To get a feel for how such data can be read, we start from a table of 6 crystals of three elements. Their volume per atom, density and band gap were calculated with SCAN in GPAW. The values of mean atomic mass are not outcomes of the calculations but follow from the formula of each crystal.

```
crystal            volume per atom (Å³)  density (g/cm³)  mean atomic mass (u)  band gap (eV)
Cd2TeSe (P3m1)                     31.5              5.7                107.85          0.565
Mg2FeH6 (Fm-3m)                     7.1              2.9                 12.28          2.755
Al2PtIr (Heusler)                  13.5             13.5                110.32          0.000
BeGeP2 (I-42d)                     17.5              3.4                 35.90          1.144
Cd2AgAu (Heusler)                  18.4             11.9                132.41          0.000
Nb6IrSn (Pm-3)                     17.6             10.3                108.55          0.000
```

Reading down the column, we find that the density is highest for Al2PtIr, at 13.5 g/cm³, and lowest for Mg2FeH6, at 2.9 g/cm³. As a rule of thumb for this table, a higher mean atomic mass mostly comes with a higher density, even if not every pair of crystals follows it. We should not expect the rule to hold for every pair. For Cd2AgAu and Al2PtIr, the mean atomic mass values are 132.41 u and 110.32 u, so Cd2AgAu has the higher one, but the density values are 11.9 g/cm³ and 13.5 g/cm³, and the density of Cd2AgAu is lower. The atoms of Cd2AgAu weigh more than those of Al2PtIr, yet Cd2AgAu is less dense. The explanation lies in the space they occupy: each atom of Cd2AgAu has 18.4 Å³, while in Al2PtIr it has 13.5 Å³. Since density is mean atomic mass over volume per atom, the extra room outweighs the extra mass. The mean atomic mass of Cd2TeSe (107.85 u) is almost equal to that of Nb6IrSn (108.55 u), and yet their values of density are clearly apart: 5.7 g/cm³ for Cd2TeSe and 10.3 g/cm³ for Nb6IrSn.